**Crystals of four elements: band gaps from calculation**

Using VASP, the band gaps of the 9 crystals of four elements collected in this table were computed with evGW0@PBEsol. Structural relaxation had been carried out separately with PBEsol, prior to the calculations reported here. Mean atomic masses were obtained from the formulas and are not outputs of the calculations.

```
crystal,structure,mean atomic mass (u),band gap (eV)
In2Ag2Te3S,C2,107.53,0.8
AlGa2Au3O6,C2/m,71.11,1.2
Li2In2Te3S,C2,82.30,2.5
Mg2ZnHg3O6,C2/m,67.65,2.9
MgZn3Cd2S6,P31m,53.14,3.2
BaMg2Hg3O6,C2/m,73.64,3.5
CaMg2Hg3O6,C2/m,65.54,3.5
Mg2Zn3CdS6,P31m,45.79,3.7
Li3AlGa2O6,P-31m,23.60,7.1
```

Of all entries, In2Ag2Te3S has the smallest band gap at 0.8 eV, whereas Li3AlGa2O6 reaches 7.1 eV, the largest band gap listed. In most cases, a higher mean atomic mass goes together with a smaller band gap. Compared with Mg2ZnHg3O6, BaMg2Hg3O6 has a higher mean atomic mass (73.64 u vs. 67.65 u) and still a larger band gap (3.5 eV vs. 2.9 eV), contrary to the trend.